We calculated the defect formation energy and maximum shift of a host atom of 8 carbon interstitials with MACE-MPA-0, running the calculations in MACE. The table gathers the results.

```json
[
  {"crystal": "PtSnTe4", "crystal structure": "P2/m", "defect": "C interstitial, cell of 25 atoms", "defect formation energy (eV)": 3.4, "max. shift of a host atom (Å)": 1.227},
  {"crystal": "Sr2TiNbO6", "crystal structure": "P4/mmm", "defect": "C interstitial, cell of 31 atoms", "defect formation energy (eV)": 4.3, "max. shift of a host atom (Å)": 0.945},
  {"crystal": "HfTiSi2Ge2", "crystal structure": "F222", "defect": "C interstitial, cell of 37 atoms", "defect formation energy (eV)": 1.4, "max. shift of a host atom (Å)": 0.352},
  {"crystal": "Cd", "crystal structure": "hcp", "defect": "C interstitial, cell of 37 atoms", "defect formation energy (eV)": 3.4, "max. shift of a host atom (Å)": 0.224},
  {"crystal": "TiSi", "crystal structure": "Pnma", "defect": "C interstitial, cell of 33 atoms", "defect formation energy (eV)": 1.2, "max. shift of a host atom (Å)": 0.193},
  {"crystal": "Al7Ni", "crystal structure": "I4/mmm", "defect": "C interstitial, cell of 33 atoms", "defect formation energy (eV)": 0.9, "max. shift of a host atom (Å)": 0.104},
  {"crystal": "Al2Cu", "crystal structure": "CdI2 type", "defect": "C interstitial, cell of 28 atoms", "defect formation energy (eV)": 0.9, "max. shift of a host atom (Å)": 0.090},
  {"crystal": "Ni3Pt", "crystal structure": "Cu3Au type", "defect": "C interstitial, cell of 33 atoms", "defect formation energy (eV)": 0.6, "max. shift of a host atom (Å)": 0.059}
]
```

As a rough rule, crystals with a larger maximum shift of a host atom also tend to have a higher defect formation energy. The C interstitial in PtSnTe4 and the C interstitial in Sr2TiNbO6 run against this tendency. The C interstitial in PtSnTe4 has the larger maximum shift of a host atom of the two (1.227 Å and 0.945 Å), while its defect formation energy is lower (3.4 eV and 4.3 eV). Of all the crystals listed, the C interstitial in Sr2TiNbO6 has the highest defect formation energy and the C interstitial in Ni3Pt the lowest defect formation energy, with 4.3 eV and 0.6 eV.